The table lists distance to the site's neighbours, change in volume per atom and substitution energy for 16 point defects in crystals that contain hafnium, calculated at the PBE+D3(BJ) level with GPAW.

```
crystal     crystal structure                                                                 defect  mean distance to neighbours (Å)  change in volume (%)  substitution energy (eV)
HfPtSe4                 P-3m1                                             La-doped, cell of 24 atoms                             2.91                  6.85                    −1.895
HfSnSe4                 P-3m1                                              I-doped, cell of 24 atoms                             2.96                  1.43                     0.129
ZrHfSnSe6                P3m1                                             Te-doped, cell of 36 atoms                             2.87                  0.92                     0.822
HfSn2SeS5                P3m1                                             Sb-doped, cell of 36 atoms                             2.96                  0.53                     1.463
Hf5Se4S6                 P3m1                                              Y-doped, cell of 45 atoms                             2.68                  0.10                     0.244
ZrHf3Se3S5                 Pm                                             Cl-doped, cell of 24 atoms                             2.66                 −0.26                    −0.134
HfSnS4                   P2/m    Nb-doped, +1.5% biaxial strain in the (100) plane, cell of 24 atoms                             2.49                 −0.48                     1.765
Hf3Te2Se4               P-3m1                                             Br-doped, cell of 36 atoms                             2.76                 −0.51                    −0.880
ZrHf2S6                 P-3m1                                             As-doped, cell of 36 atoms                             2.70                 −0.55                     2.778
HfTeS                    P3m1                                             Sb-doped, cell of 27 atoms                             2.94                 −0.65                     1.241
Zr2HfSeS5                P3m1                                             As-doped, cell of 36 atoms                             2.73                 −0.67                     2.069
HfS2                CdI2 type     Sb-doped, +3% biaxial strain in the (0001) plane, cell of 27 atoms                             2.63                 −0.98                     4.468
HfSe2               CdI2 type  As-doped, −0.75% biaxial strain in the (0001) plane, cell of 27 atoms                             2.65                 −1.16                     1.940
HfSeS                    P3m1                                             Al-doped, cell of 24 atoms                             2.52                 −2.01                     2.775
ZrHfS4                  P-3m1                                             Al-doped, cell of 24 atoms                             2.45                 −2.36                     3.152
ZrHfTeSe3                  Pm                                             Nb-doped, cell of 24 atoms                             2.65                 −2.40                     1.946
```

In general, the change in volume per atom is smaller where the substitution energy is higher. Compare Te-doped ZrHfSnSe6 with Br-doped Hf3Te2Se4: the substitution energy is 0.822 eV against −0.880 eV, while the change in volume per atom is 0.92 % against −0.51 %, so the change in volume per atom of Te-doped ZrHfSnSe6 is larger despite its higher substitution energy. For the 11 crystals that contain selenium, the mean substitution energy comes to 0.771 eV, while the other crystals give 2.681 eV. The substitution energy of Sb-doped HfS2, 4.468 eV, is the highest substitution energy listed, while that of La-doped HfPtSe4, −1.895 eV, is the lowest substitution energy.

The defects are neutral, and their energies are for atoms exchanged with the pure elements.